Below are 6 crystals of the CsCl type. For each one the density of states near the Fermi level, elastic constant C11, density and Debye temperature were calculated with WC, using GPAW.

| crystal | DOS within 0.2 eV of the Fermi level (states/eV per atom) | C11 (GPa) | density (g/cm³) | elastic Debye temperature (K) |
|---|---|---|---|---|
| MnFe | 1.11 | 330 | 8.51 | 541 |
| YZn | 1.14 | 98 | 5.89 | 290 |
| LaZn | 1.01 | 74 | 6.74 | 225 |
| LiHg | 0.30 | 51 | 9.71 | 180 |
| LiPb | 0.34 | 50 | 8.13 | 159 |
| LiMg | 0.42 | 35 | 1.29 | 435 |

Of all the crystals, MnFe has the highest Debye temperature. It is 541 K. At the other end stands LiPb, with 159 K. As a rule, the Debye temperature is higher in the crystals whose density of states near the Fermi level is higher. The rule is not strict. The trend fails for YZn and MnFe. Their density of states near the Fermi level values are 1.14 states/eV per atom and 1.11 states/eV per atom. Their Debye temperature values are 290 K and 541 K. The Debye temperature of YZn is lower, although its density of states near the Fermi level is higher.